Crystals that contain lead: band gap and mean nearest-neighbour distance

Calculations with LDA, performed in VASP, provide the band gap and mean nearest-neighbour distance of the 9 crystals that contain lead tabulated below. No calculation is involved in the mean atomic mass, which is fixed by the chemical formula.

```
crystal,structure,mean atomic mass (u),band gap (eV),mean nearest-neighbour distance (Å)
SiSnPb3,R3m,153.7,0.000,2.7533
PbSe,zinc blende,143.1,0.295,2.9131
Ge9Pb,Imm2,86.1,0.000,2.4738
SrPbO2,Pmc2_1,81.7,1.060,2.3803
BaHf2PbO6,P4/mmm,79.8,3.483,2.2151
BaZr2PbO6,P4/mmm,62.3,3.345,2.2350
Sr2NbPbO6,P4/mmm,57.1,0.000,2.1898
BaTi2PbO6,P4/mmm,53.6,1.794,2.1144
Si4PbC5,R3m,38.0,0.000,1.8953
```

The sequence BaTi2PbO6 1.794 eV, BaZr2PbO6 3.345 eV, BaHf2PbO6 3.483 eV follows one element down its group while the other elements stay the same. Over this sequence the band gap goes up at each step. For the crystals considered here, the band gap and the mean atomic mass vary largely independently of each other.

It is usual for LDA to give band gaps below those found by measurement.